# A table of germanium-doped crystals with their distance to the site's neighbours and substitution energy

For 21 germanium-doped crystals, the distance to the site's neighbours and substitution energy were calculated with PET-OMAD-S, using UPET, and are collected in the table that follows.

```
crystal	crystal structure	defect	mean distance to neighbours (Å)	substitution energy (eV)
Al3Ga2InP6	Pm	Ge-doped, cell of 24 atoms	2.37	0.882
CsBi2	cubic Laves	Ge-doped, cell of 24 atoms	3.24	0.810
In4As3P	P-43m	Ge-doped, cell of 32 atoms	2.58	1.079
Nb5Si3	P6_3/mcm	Ge-doped, cell of 32 atoms	2.78	0.398
Ba7Ga4As9	Pmmn	Ge-doped, cell of 40 atoms	2.46	1.388
Si	Ia-3	Ge-doped, cell of 64 atoms	2.41	0.157
GaN	zinc blende	Ge-doped, cell of 32 atoms	1.89	0.594
W2MoSi6	Fmmm	Ge-doped, cell of 27 atoms	2.64	0.665
Ta4As3P	C2	Ge-doped, cell of 32 atoms	2.60	0.652
GaSb	wurtzite	Ge-doped, cell of 36 atoms	2.67	0.560
La3Si2	P4/mbm	Ge-doped, cell of 30 atoms	2.47	-0.294
NiPt4Mo2Si5	Pm	Ge-doped, cell of 24 atoms	2.60	0.489
RuSi	P2_13	Ge-doped, cell of 32 atoms	2.73	0.832
TiO2	P4_2/mnm	Ge-doped, cell of 24 atoms	1.91	4.340
Ga2SbAs	R3m	Ge-doped, cell of 28 atoms	2.45	0.724
Al3NiCu	P3m1	Ge-doped, cell of 30 atoms	2.67	0.620
Sc2Al2InN5	R3m	Ge-doped, cell of 40 atoms	2.13	0.075
TiAl4Cu	I4/mmm	Ge-doped, cell of 24 atoms	2.66	-0.719
PdPtSi2	P2_1/m	Ge-doped, −3% biaxial strain in the (010) plane, cell of 32 atoms	2.63	0.389
TiNb3Al2C2	P3m1	Ge-doped, cell of 32 atoms	2.95	-0.344
ZrHfCu2Si4	P4mm	Ge-doped, cell of 32 atoms	2.46	0.182
```

For these crystals, knowing the substitution energy tells us little about the distance to the site's neighbours. The distance to the site's neighbours is largest for Ge-doped CsBi2, which reaches 3.24 Å, and smallest for Ge-doped GaN, which has 1.89 Å.